### Minimum direct gap, mean nearest-neighbour distance and effective electron mass for a set of crystals that contain indium

The table below gives the calculated minimum direct gap, mean nearest-neighbour distance and effective electron mass of 8 crystals that contain indium, obtained with PBEsol in VASP.

| crystal | structure | minimum direct gap (eV) | mean nearest-neighbour distance (Å) | electron mass (mₑ) |
|---|---|---|---|---|
| Al6GaInN8 | C2/m | 3.08 | 2.01 | 0.35 |
| Sc2InBiO6 | Cm | 2.79 | 2.10 | 1.46 |
| ScInO3 | Cc | 2.45 | 2.09 | 0.39 |
| LiInTl2Cl6 | P4/mmm | 1.67 | 2.63 | 0.59 |
| AlGa6InN8 | Cm | 1.49 | 1.94 | 0.17 |
| Al5In2As7 | I-4m2 | 1.05 | 2.49 | 0.08 |
| LiInTe | Pnma | 0.94 | 2.90 | 0.24 |
| AlInAs2 | I-42d | 0.73 | 2.50 | 0.05 |

The effective electron mass generally follows the minimum direct gap: where one is larger, the other is usually larger. Compare Al6GaInN8 and LiInTl2Cl6: 3.08 eV against 1.67 eV for the minimum direct gap, but 0.35 mₑ against 0.59 mₑ for the effective electron mass, so the effective electron mass of Al6GaInN8 is smaller despite its larger minimum direct gap. Of these crystals, Al6GaInN8 has the largest minimum direct gap, at 3.08 eV, whilst AlInAs2 has the smallest minimum direct gap, at 0.73 eV.